The table lists the shear modulus, volume per atom and bulk modulus of 9 crystals of three elements, calculated with PET-OMAD-S in UPET.

| crystal | shear modulus (GPa) | volume per atom (Å³) | bulk modulus (GPa) |
|---|---|---|---|
| BaSiF6 (R-3m) | 26.4 | 13.03 | 56.7 |
| TiSF2 (P4/mmm) | 51.6 | 17.39 | 97.7 |
| CuAg2Sn (P2_1/m) | 27.7 | 16.73 | 100.1 |
| SiSnC (Cm) | 36.2 | 16.58 | 104.5 |
| InB3P4 (P-43m) | 70.7 | 14.62 | 125.4 |
| HfTiSi4 (F222) | 91.0 | 14.88 | 133.8 |
| Zr4AsN3 (Pm-3m) | 103.0 | 14.04 | 189.5 |
| CuPtMo6 (Pm-3) | 103.4 | 14.80 | 250.3 |
| Ta5WC6 (Cmmm) | 151.7 | 10.83 | 315.6 |

The shear modulus tended to rise with the bulk modulus. The comparison of CuAg2Sn with TiSF2 ran counter to this: a bulk modulus of 100.1 GPa against 97.7 GPa came with a shear modulus of 27.7 GPa against 51.6 GPa, so the shear modulus of CuAg2Sn was lower. The 3 crystals that contain silicon had a mean bulk modulus of 98.3 GPa, compared with 179.8 GPa for the others. The bulk modulus ranged from 56.7 GPa for BaSiF6 to 315.6 GPa for Ta5WC6.